Below are the Young's modulus, maximum zone-centre phonon frequency without LO shift, Poisson's ratio and bulk modulus of 7 crystals with the half-Heusler structure. All values were calculated with vdW-DF-cx using SIESTA 5.4.2.

```
crystal  Young's modulus (GPa)  max. phonon at Γ, no LO shift (cm⁻¹)  Poisson's ratio  bulk modulus (GPa)
SrMgGe                   46.53                                   209             0.28                  36
ScPdP                   113.41                                   265             0.35                 129
HfNiSi                  233.67                                   311             0.26                 165
HfPtSi                  186.92                                   274             0.33                 182
HfNiGe                  196.94                                   240             0.27                 143
BaMgGe                   25.27                                   190             0.38                  34
LiMgAl                   16.47                                   398             0.41                  30
```

Put side by side, the bulk modulus and maximum zone-centre phonon frequency without LO shift values show no clear pattern. The maximum zone-centre phonon frequency without LO shift ranges from 190 cm⁻¹ for BaMgGe up to 398 cm⁻¹ for LiMgAl.